This page collects calculated maximum atomic spin moment and work function for 7 films that contain cobalt. The calculations used PBEsol as implemented in GPAW 26.7.0. Structure relaxation was done earlier, with PBE.

| crystal | crystal structure | film | max. spin moment of an atom (μB) | work function (eV) |
|---|---|---|---|---|
| Fe2Co3Ru(110) | – | 12 Å, Ru at the surface | 2.8 | 5.012 |
| FeCo(110) | CsCl type | 10.0 Å | 2.8 | 4.221 |
| CoRh(11-20) | WC type | 9.3 Å | 2.1 | 4.591 |
| CoPt(11-20) | R-3m | 6.8 Å | 2.0 | 4.903 |
| Co2Rh(010) | Immm | 7.2 Å | 1.9 | 4.706 |
| CoCu(100) | C2/m | 8.2 Å | 1.7 | 4.408 |
| CoCu2(0001) | P-3m1 | 6.3 Å | 1.6 | 4.990 |

In this set, the work function does not follow the maximum atomic spin moment in any clear way.